For 13 crystals of space group I4mm, the table gives elastic constant C33, bulk modulus and elastic constant C11. The values come from PET-OMat-S calculations that I run in UPET.

```
crystal,C33 (GPa),bulk modulus (GPa),C11 (GPa)
ZrHfIn6,133.47,75.16,127
CeCo2GeSn,133.83,94.90,133
Mn2Fe2Ni,144.26,124.91,170
ZrHfGa6,160.44,92.58,159
TiCu2AgW,168.45,143.55,215
NaLaVO4,186.04,121.92,208
TiNbCu3,198.55,144.98,159
VSiGe,264.11,150.00,222
Nb2VSi5Ge,305.62,151.91,209
Ta2V2Si4As3P,313.36,158.83,339
Ti7C3N4,513.42,255.84,477
Ti2TaC2N,540.42,269.60,500
TiTaNbC3,575.30,281.34,515
```

Of all the crystals here, TiTaNbC3 comes out with the highest elastic constant C33 (575.30 GPa), while ZrHfIn6 has the lowest (133.47 GPa). As a rule, though not a strict one, a crystal with a higher elastic constant C33 also has a higher bulk modulus. ZrHfGa6 and CeCo2GeSn go against this: ZrHfGa6 has the higher elastic constant C33 (160.44 GPa against 133.83 GPa), yet its bulk modulus is lower, 92.58 GPa against 94.90 GPa. Of the crystals in the table, 3 contain carbon. Their mean elastic constant C33 is 543.05 GPa, against 200.81 GPa for the others.